The following values of mean nearest-neighbour distance, Debye temperature, bulk modulus and longitudinal speed of sound were obtained from MACE-MPA-0 calculations in MACE for 14 crystals of space group C2/m that contain germanium.

```
crystal        mean nearest-neighbour distance (Å)  elastic Debye temperature (K)  bulk modulus (GPa)  longitudinal speed of sound (km/s)
W3Si4Ge2                                     2.616                            558                 259                                6.85
Zr2Si3GeN8                                   1.888                            717                 223                                8.65
HfSi2Ge4SnO16                                1.882                            692                 215                                7.83
Ti3GeO8                                      1.936                            733                 198                                8.64
Al4GeO8                                      1.814                            759                 170                                8.77
NbWGe4                                       2.748                            433                 158                                5.55
VW2Ge6                                       2.682                            454                 152                                5.51
Si5Ge                                        2.375                            492                  83                                7.20
In4GeO8                                      2.029                            358                  76                                4.68
Ge4TeSeS2                                    2.728                            286                  59                                4.38
Ge3SnTe2Se2                                  2.889                            234                  49                                3.78
Ca6Ge2SO                                     2.568                            306                  46                                5.04
Ge3SnTe4                                     3.024                            228                  45                                3.63
Ge3Sn2Te5                                    3.041                            217                  43                                3.52
```

As a general tendency, the Debye temperature is higher where the bulk modulus is higher. An exception is found in W3Si4Ge2 and Al4GeO8: although the bulk modulus of W3Si4Ge2 is higher (259 GPa against 170 GPa), its Debye temperature is lower than that of Al4GeO8 (558 K against 759 K).